Below are 13 aluminium-doped crystals that contain oxygen. For each, substitution energy, distance to the site's neighbours and change in volume per atom were calculated with PBEsol, using VASP.

| crystal | crystal structure | defect | substitution energy (eV) | mean distance to neighbours (Å) | change in volume (%) |
|---|---|---|---|---|---|
| ZnCdSiO4 | I2_12_12_1 | Al-doped, cell of 28 atoms | 2.5 | 1.77 | 0.959 |
| V2Pb3O8 | C2 | Al-doped, cell of 26 atoms | -1.4 | 2.47 | 0.546 |
| Mg4ZnCdO6 | P-3m1 | Al-doped, cell of 48 atoms | -2.1 | 1.99 | 0.363 |
| MgZn2O3 | P3m1 | Al-doped, cell of 36 atoms | -2.6 | 1.80 | 0.026 |
| HfGeO4 | I4_1/a | Al-doped, cell of 24 atoms | -1.2 | 1.80 | -0.139 |
| TiO2 | P4_2/mnm | Al-doped, +1.2% biaxial strain in the (001) plane, cell of 24 atoms | 2.6 | 1.94 | -0.518 |
| Ga2O3 | C2/m | Al-doped, cell of 30 atoms | -2.7 | 1.78 | -0.746 |
| ScGa2InO6 | R3 | Al-doped, cell of 40 atoms | -2.9 | 1.95 | -0.756 |
| Ga2InCuO4 | P-6m2 | Al-doped, cell of 32 atoms | -2.8 | 1.94 | -1.014 |
| RuO2 | P4_2/mnm | Al-doped, cell of 24 atoms | -4.3 | 1.90 | -1.498 |
| Sr2HfSnO6 | C2/m | Al-doped, cell of 40 atoms | -1.2 | 1.96 | -1.897 |
| Hf3SnO8 | Immm | Al-doped, cell of 24 atoms | 4.8 | 1.97 | -2.670 |
| SiGeSn2O8 | Cmmm | Al-doped, cell of 24 atoms | -2.2 | 1.93 | -3.311 |

No clear link between the substitution energy and the distance to the site's neighbours appears here. The mean substitution energy is 0.8 eV for the 3 crystals that contain hafnium. It is -1.6 eV for the rest.

Conditions: neutral defects, with atoms exchanged with the pure elements.